Table of Fermi velocity, elastic constant C11, density of states near the Fermi level and volume per atom for crystals of the Cu3Au type

Below are Fermi velocity, elastic constant C11, density of states near the Fermi level and volume per atom for 11 crystals of the Cu3Au type. Every value is a calculated result. The calculations used r2SCAN+rVV10 and were run in VASP.

| crystal | mean Fermi velocity (×10⁵ m/s) | C11 (GPa) | DOS within 0.2 eV of the Fermi level (states/eV per atom) | volume per atom (Å³) |
|---|---|---|---|---|
| Ni3Si | 1.57 | 355 | 0.54 | 10.3 |
| Ni3Ge | 1.52 | 321 | 0.58 | 10.9 |
| Ru3W | 5.15 | 503 | 0.84 | 14.1 |
| TaRu3 | 5.10 | 427 | 1.05 | 14.5 |
| HfRh3 | 4.72 | 372 | 0.78 | 14.9 |
| NbIr3 | 6.44 | 571 | 0.35 | 14.9 |
| HgPd3 | 3.59 | 189 | 0.94 | 16.0 |
| ScGa3 | 7.12 | 155 | 0.39 | 16.7 |
| HfAg3 | 3.64 | 139 | 1.04 | 18.3 |
| ZrCd3 | 4.17 | 112 | 0.75 | 20.8 |
| ZrHg3 | 4.01 | 118 | 0.81 | 21.3 |

The data show an inverse tendency. A larger volume per atom generally comes with a lower elastic constant C11. The tendency does not hold for every pair. For NbIr3, the volume per atom is larger than for Ni3Si (14.9 Å³ and 10.3 Å³), but the elastic constant C11 is higher (571 GPa and 355 GPa).